**Crystals that contain chlorine: effective electron mass and band gap**

So far, 6 crystals that contain chlorine have been calculated with r2SCAN in VASP, and their effective electron mass and band gap are listed in the table. All structures come from an earlier relaxation with r2SCAN+D3(BJ). As for the mean atomic mass, it is given by the formula rather than computed.

```
crystal  structure  mean atomic mass (u)  electron mass (mₑ)  band gap (eV)
MgCl2    CdI2 type                    32               0.379          6.408
HgCl        I4/mmm                   118               0.595          2.675
BiSCl         Pnma                    92               0.666          2.157
Mg3I5Cl       P31m                    83               0.564          4.286
Mg3ICl5       P31m                    42               0.371          5.517
ZrNCl         R-3m                    47               0.807          2.062
```

For effective electron mass, the range runs from 0.371 mₑ for Mg3ICl5 up to 0.807 mₑ for ZrNCl. As a rule, a larger band gap goes along with a smaller effective electron mass in this table. The trend does not hold for MgCl2 and Mg3ICl5. Although MgCl2 has the larger band gap (6.408 eV against 5.517 eV), its effective electron mass is larger: 0.379 mₑ against 0.371 mₑ. Taking the 3 crystals that contain magnesium separately, their mean effective electron mass is 0.438 mₑ, and that of the others 0.689 mₑ.